## Calculated minimum direct gap and ionisation energy of films with (110) faces

The calculations cover 9 films with (110) faces. They were run with SCAN in VASP. The table collects the resulting minimum direct gap and ionisation energy. Structure relaxation was done separately, with PBEsol.

| crystal | crystal structure | film | minimum direct gap (eV) | ionisation energy (eV) |
|---|---|---|---|---|
| CsI(110) | rock salt | 8.1 Å | 3.9 | 5.223 |
| ZnBeO2(110) | I-42d | 9.0 Å | 3.4 | 6.630 |
| ZnTe(110) | zinc blende | 8.6 Å | 2.2 | 5.352 |
| AlSb(110) | zinc blende | 4.4 Å | 1.8 | 5.330 |
| Zn5Te2S3(110) | – | 10 Å, Te at the surface | 1.7 | 4.711 |
| ScAlN2(110) | P4/mmm | 4.3 Å | 1.4 | 3.623 |
| GaSb(110) | zinc blende | 8.6 Å | 1.0 | 4.628 |
| InAs(110) | – | 11 Å, As at the surface | 0.9 | 5.041 |
| Sc2AlGaN4(110) | P4/mmm | 10.8 Å | 0.7 | 3.917 |

The ionisation energy is highest for ZnBeO2(110) (6.630 eV). It is lowest for ScAlN2(110) (3.623 eV). Crystals with a higher ionisation energy mostly have a larger minimum direct gap as well. This is a tendency, not a strict rule. ZnTe(110) and CsI(110) do not fit the tendency. ZnTe(110) has a higher ionisation energy (5.352 eV, against 5.223 eV for CsI(110)). Its minimum direct gap is smaller all the same (2.2 eV, against 3.9 eV). We see the same break with InAs(110) and ScAlN2(110). For InAs(110), the ionisation energy is 5.041 eV. For ScAlN2(110), it is 3.623 eV. So InAs(110) has the higher ionisation energy of the two. Still, its minimum direct gap is smaller: 0.9 eV for InAs(110) and 1.4 eV for ScAlN2(110). Among the crystals that contain aluminium, 3 in all, the mean ionisation energy is 4.290 eV. Among the remaining ones it is 5.264 eV.